### Volume per atom, Poisson's ratio and bulk modulus computed for crystals of three elements

Below are volume per atom, Poisson's ratio and bulk modulus of 13 crystals of three elements. All values were calculated in UPET with PET-OMAD-S.

| crystal | structure | volume per atom (Å³) | Poisson's ratio | bulk modulus (GPa) |
|---|---|---|---|---|
| ZrTaV4 | Cm | 15.24 | 0.429 | 149.98 |
| Cd5Se4S | R3m | 27.43 | 0.371 | 52.59 |
| PtRhPb4 | I422 | 22.40 | 0.365 | 83.61 |
| Cd3HgTe4 | P-43m | 34.35 | 0.359 | 40.20 |
| HfSiC2 | P-4m2 | 12.92 | 0.356 | 175.17 |
| MgZnAg6 | P4/mmm | 16.39 | 0.333 | 100.28 |
| MgZn2Se3 | P3m1 | 23.58 | 0.328 | 55.69 |
| Sc3PbSe4 | Pm-3m | 22.02 | 0.321 | 75.34 |
| NbRhGe | half-Heusler | 17.16 | 0.319 | 188.82 |
| MgMoN2 | P-6m2 | 9.90 | 0.311 | 222.24 |
| KNa7Se4 | P-43m | 27.42 | 0.288 | 23.12 |
| Al4As3P | R3m | 22.25 | 0.276 | 70.95 |
| SiGe3O8 | Immm | 9.02 | 0.252 | 236.04 |

Where the volume per atom is larger, the bulk modulus is mostly lower. Compared with ZrTaV4, NbRhGe has the larger volume per atom (17.16 Å³ against 15.24 Å³), yet its bulk modulus of 188.82 GPa is higher than the 149.98 GPa of ZrTaV4. Cd3HgTe4 has the largest volume per atom (34.35 Å³), SiGe3O8 the smallest volume per atom (9.02 Å³).